The table lists 12 point defects in crystals that contain oxygen with their maximum atomic spin moment and gap between filled and empty levels, calculated with HSE06 in VASP. The crystal structures had been relaxed beforehand with LDA.

```
crystal     crystal structure                                             defect  max. spin moment of an atom (μB)  gap between filled and empty levels (eV)
Ba3ZrHf2O9             P4/mmm                         Ga-doped, cell of 30 atoms                              0.12                                       0.0
InCuO2               P6_3/mmc                                            6.25% N                              0.28                                       0.0
AgTcO4                 I4_1/a                       Ag vacancy, cell of 23 atoms                              0.19                                       0.0
SbPO5                    C2/c                          F-doped, cell of 28 atoms                              0.30                                       1.1
LaYO3                    P3m1                       La vacancy, cell of 29 atoms                              0.31                                       0.2
Si3SnO8                  Cmmm                          B-doped, cell of 24 atoms                              0.33                                       0.2
LiGaO2                   R-3m                Li-on-Ga antisite, cell of 28 atoms                              0.27                                       0.0
MgScGaO4                  R3m                         Ti-doped, cell of 28 atoms                              0.88                                       0.7
MgTiBi2O6                  R3  Ti-on-Bi antisite (site 2 of 2), cell of 30 atoms                              0.63                                       1.0
Mg3Zn2CdO6               P3m1                         Ni-doped, cell of 36 atoms                              1.70                                       0.4
WPbO4                  I4_1/a                 W-on-Pb antisite, cell of 24 atoms                              1.73                                       0.8
Ba2CaMoO6                I4/m                                            16.7% F                              0.79                                       1.3
```

Crystals with a larger gap between filled and empty levels mostly have a larger maximum atomic spin moment as well. An exception is F-doped SbPO5: its gap between filled and empty levels is larger than that of Ni-doped Mg3Zn2CdO6 (1.1 eV against 0.4 eV), yet its maximum atomic spin moment is smaller (0.30 μB against 1.70 μB).